Values of minimum direct gaps in a set of crystals that contain germanium

For 8 crystals that contain germanium, the minimum direct gaps were calculated with SCAN using VASP, and the results are collected below. Crystal structures were taken from earlier PBEsol relaxations. The mean atomic mass is not a calculated result but follows from the chemical formula.

```
crystal,minimum direct gap (eV),mean atomic mass (u)
Si3GeSn2 (Imm2),0.389,66
SiGe (P-6m2),0.976,50
TaNbGeO6 (P4_2nm),1.077,49
GeO2 (P6_222),3.623,35
GeO2 (P4_2/mnm),2.191,35
Ge2SiN4 (spinel),2.175,33
Na2ZnGeO4 (C222_1),3.226,31
TiGeO4 (P6_3),4.822,31
```

The mean atomic mass is usually lower where the minimum direct gap is larger. Compared with Ge2SiN4, GeO2 (P6_222) has a larger minimum direct gap (3.623 eV versus 2.175 eV) and yet a higher mean atomic mass (35 u versus 33 u).